The table lists the effective hole mass and effective electron mass of 9 single layers, as calculated with LDA (VWN) in FLEUR MaX-R8.1. All calculations were performed on structures previously relaxed with PBEsol.

| crystal | hole mass (mₑ) | electron mass (mₑ) |
|---|---|---|
| ZrSe2 | 0.16 | 0.3 |
| HfSe2 | 0.16 | 0.3 |
| HfSeS | 0.18 | 0.3 |
| Tl2O | 0.24 | 0.1 |
| SnSeS | 0.34 | 0.3 |
| SnSe2 | 0.34 | 0.3 |
| Na2O | 1.05 | 0.5 |
| Rb2O | 3.03 | 0.4 |
| Cs2O | 4.52 | 0.4 |

For the 5 entries that contain selenium, the mean effective hole mass comes to 0.24 mₑ. The other entries give a mean of 2.21 mₑ. Where the effective hole mass is larger, the effective electron mass is mostly larger too. An exception is found in Tl2O and ZrSe2: the effective hole mass of Tl2O is larger (0.24 mₑ against 0.16 mₑ), yet its effective electron mass is smaller (0.1 mₑ against 0.3 mₑ).